### Results for iron-doped crystals that contain oxygen: change in volume per atom, maximum atomic spin moment and gap between filled and empty levels

The following table holds calculated change in volume per atom, maximum atomic spin moment and gap between filled and empty levels for 11 iron-doped crystals that contain oxygen. The calculations used r2SCAN+rVV10 and were run in the unnamed plane-wave code.

```
crystal    crystal structure                      defect  change in volume (%)  max. spin moment of an atom (μB)  gap between filled and empty levels (eV)
In2O3                   R-3c  Fe-doped, cell of 40 atoms                 -1.27                              4.04                                      1.35
BaLa2PdO5             P4/mbm  Fe-doped, cell of 36 atoms                 -0.05                              3.43                                      1.34
Y2Si2O7               P2_1/m  Fe-doped, cell of 44 atoms                  0.34                              2.95                                      1.24
YScSi2O7                  C2  Fe-doped, cell of 33 atoms                  1.21                              2.86                                      1.06
In2Si2O7                C2/m  Fe-doped, cell of 44 atoms                  1.06                              3.03                                      0.97
Ta2O5                   Cmmm  Fe-doped, cell of 28 atoms                 -3.08                              2.17                                      0.59
CuSiO3                  Pmma  Fe-doped, cell of 40 atoms                  1.24                              3.58                                      0.02
AlCuO2              P6_3/mmc  Fe-doped, cell of 32 atoms                  0.17                              2.79                                      0.00
LiNbO3                   R3c  Fe-doped, cell of 40 atoms                  0.66                              3.52                                      0.00
BaSnO3      cubic perovskite  Fe-doped, cell of 40 atoms                 -1.46                              3.50                                      0.00
BaNiO2                  Cmcm  Fe-doped, cell of 32 atoms                  0.33                              2.38                                      0.00
```

Of the crystals in the table, Fe-doped In2O3 has the largest maximum atomic spin moment, 4.04 μB, and Fe-doped Ta2O5 the smallest maximum atomic spin moment, 2.17 μB. No tendency connects the maximum atomic spin moment with the gap between filled and empty levels among these crystals.